Values of net spin moments per atom are given for 6 crystals that contain calcium. They were obtained from revPBE calculations run in Quantum ESPRESSO 7.5. Crystal structures were relaxed beforehand with PBEsol. The column of mean atomic mass is obtained directly from the composition.

```
crystal    structure  mean atomic mass (u)  net moment per atom (μB)
Ba2CaOsO6      Fm-3m                    60                     0.196
CaRuO3          Imma                    38                     0.375
CaFeO2        P4/mmm                    32                     0.734
Ca3FeN3       P6_3/m                    31                     0.000
CaMg9FeCo      P-6m2                    31                     0.252
CaV4O8          R-3m                    29                     0.401
```

No clear relation between mean atomic mass and net spin moment per atom appears in this table. Extremes of net spin moment per atom: maximum 0.734 μB (CaFeO2), minimum 0.000 μB (Ca3FeN3).